Comparison of formation energy and lattice parameter a across crystals of space group I-4m2 that contain copper

The values of formation energy and lattice parameter a shown here for 7 crystals of space group I-4m2 that contain copper come from LDA calculations carried out in CP2K 2026.2. The mean atomic mass depends only on the formula, so it is not an outcome of the calculations.

| crystal | mean atomic mass (u) | formation energy (eV/atom) | a (Å) |
|---|---|---|---|
| In2CuBiSe2 | 110.0 | -0.2041 | 4.33 |
| In2CuAsSe2 | 87.7 | -0.3379 | 4.16 |
| In2CuPSe2 | 80.4 | -0.3492 | 4.10 |
| Ga2CuPSe2 | 65.3 | -0.4466 | 3.86 |
| MgGaCu2 | 55.3 | -0.0628 | 3.73 |
| Al2CuPSe2 | 51.1 | -0.6301 | 3.86 |
| Ga2CuPS2 | 49.7 | -0.6158 | 3.74 |

On the whole, crystals with a larger lattice parameter a also have a higher mean atomic mass, though the trend is not strict. One exception is Al2CuPSe2 against MgGaCu2: Al2CuPSe2 has the larger lattice parameter a (3.86 Å against 3.73 Å), yet its mean atomic mass is lower, at 51.1 u compared with 55.3 u. The lattice parameter a is largest for In2CuBiSe2 and smallest for MgGaCu2, at 4.33 Å and 3.73 Å respectively. The 3 crystals that contain indium have a mean lattice parameter a of 4.20 Å, compared with 3.80 Å for the rest.